Using PET-OMAD-S in UPET 0.3.1, minimum optical phonon frequency and formation energy were calculated for 15 crystals that contain germanium, and the table gives the results. The mean atomic mass needs no calculation of the crystal, since the formula fixes it.

```
crystal,structure,min. optical phonon at Γ (cm⁻¹),formation energy (eV/atom),mean atomic mass (u)
Zr2TaGe2C,P3m1,-107,0.13,86.78
TaSi3Ge2C2,Cm,70,0.07,54.31
Si5Ge7P16,P1,51,0.06,40.87
Si5Ge4Sn,R3m,35,0.05,54.97
Ge5Sn2Te7,C2/m,-52,-0.14,106.70
GeBi2Te2S2,Imm2,-117,-0.15,115.70
Hf3Ge2,P6_3/mmc,-33,-0.16,136.15
CaZrSi2Ge2,Imm2,48,-0.37,55.46
ZrTaGe2,Pmmm,-36,-0.38,104.36
Hf2SiGe,Pmmm,83,-0.53,114.42
TiVSi3Ge,C2,161,-0.54,42.62
Mg2SiGeSe6,R3,92,-0.57,62.32
Ti2GeSnS6,P4/mmm,-190,-0.58,47.94
Hf3Ge3N8,P-6,61,-0.81,61.82
Sc2GeTe2Se2,Pmm2,-82,-0.99,82.24
```

Looking at the formation energy alone, the range runs from -0.99 eV/atom for Sc2GeTe2Se2 to 0.13 eV/atom for Zr2TaGe2C. Here, knowing the formation energy of a crystal says little about its minimum optical phonon frequency. A mean formation energy of -0.06 eV/atom belongs to the 3 crystals that contain tantalum. For the remaining crystals it is -0.39 eV/atom. In the phonon table, a negative frequency stands for an imaginary one. Any such entry means that the structure is not stable in this form.